**Results for point defects in crystals that contain silicon: maximum gap near the Fermi level and defect formation energy**

For 13 point defects in crystals that contain silicon, the maximum gap near the Fermi level and defect formation energy were calculated with PBEsol using GPAW 26.7.0, and the results are given below.

```
crystal     crystal structure                                                       defect  max. gap near the Fermi level (eV)  defect formation energy (eV)
Si7SnC8                    Pm                   Si vacancy (site 7 of 7), cell of 31 atoms                                 0.4                          7.33
GeSiC2                   P3m1             C-on-Si antisite (site 2 of 2), cell of 32 atoms                                 1.1                          4.28
Si9Ge                     R3m            Ge-on-Si antisite (site 3 of 9), cell of 30 atoms                                 0.4                          0.06
Si3Ge4Sn                 Pmm2           Sn-on-Ge antisite (next to 4 Si), cell of 32 atoms                                 0.2                          0.27
Si2GeN4                  Imma          N vacancy (next to 2 Ge and 2 Si), cell of 27 atoms                                 1.0                          3.91
Si3GeSn2N8                 Pm            Ge-on-Sn antisite (site 1 of 2), cell of 28 atoms                                 2.1                         -1.33
SiGeO4                 C222_1                                 Si vacancy, cell of 23 atoms                                 2.1                         14.63
SiGe2                    Imma  Si-on-Ge antisite (next to 2 Ge and 2 Si), cell of 30 atoms                                 0.4                         -0.03
SiGe5N8                    Pm            Si-on-Ge antisite (site 4 of 5), cell of 28 atoms                                 2.6                         -2.35
Si15Ge                   Amm2                            Si interstitial, cell of 33 atoms                                 0.4                          3.18
Si3Ge                     R3m                  Si vacancy (next to 4 Si), cell of 27 atoms                                 0.3                          2.86
Mg2SiSnN4                 I-4                                 Si vacancy, cell of 39 atoms                                 1.1                         12.09
Si5GeN8                   I-4            Ge-on-Si antisite (site 1 of 2), cell of 28 atoms                                 3.6                          2.45
```

At 3.6 eV, the Ge-on-Si antisite in Si5GeN8 showed the largest maximum gap near the Fermi level of the table. The Sn-on-Ge antisite in Si3Ge4Sn showed the smallest maximum gap near the Fermi level, at 0.2 eV. Comparing maximum gap near the Fermi level with defect formation energy for these crystals gave no clear tendency in either direction. The defects were neutral, and their energies were for atoms exchanged with the pure elements.